## Computed volume per atom, phonon-limited electron mobility at 300 K and minimum direct gap of crystals that contain gallium

The values of volume per atom, phonon-limited electron mobility at 300 K and minimum direct gap shown here for 6 crystals that contain gallium come from r2SCAN calculations carried out in VASP. The mobility also draws on other calculations: HSE06 bands from VASP, and GGA electron–phonon couplings from Quantum ESPRESSO. The mean atomic mass was worked out from the formula of each crystal, not from the calculations.

| crystal | mean atomic mass (u) | volume per atom (Å³) | electron mobility at 300 K (cm²/(V s)) | minimum direct gap (eV) |
|---|---|---|---|---|
| GaAl3N4 (P3m1) | 26 | 10.65 | 903.10 | 3.90 |
| GaAl3N4 (R-3m) | 26 | 8.51 | 471.02 | 4.63 |
| AlGa2N3 (Imm2) | 35 | 11.08 | 1229.33 | 2.96 |
| Al2GaAsP2 (P3m1) | 43 | 21.18 | 405.19 | 2.06 |
| AlGa2InAs4 (Amm2) | 73 | 24.16 | 4815.07 | 0.82 |
| AlGaSbAs (Pmm2) | 73 | 25.94 | 2040.75 | 0.66 |

Sorting the crystals by volume per atom gives exactly the reverse of the order obtained by sorting them by minimum direct gap, with no exceptions.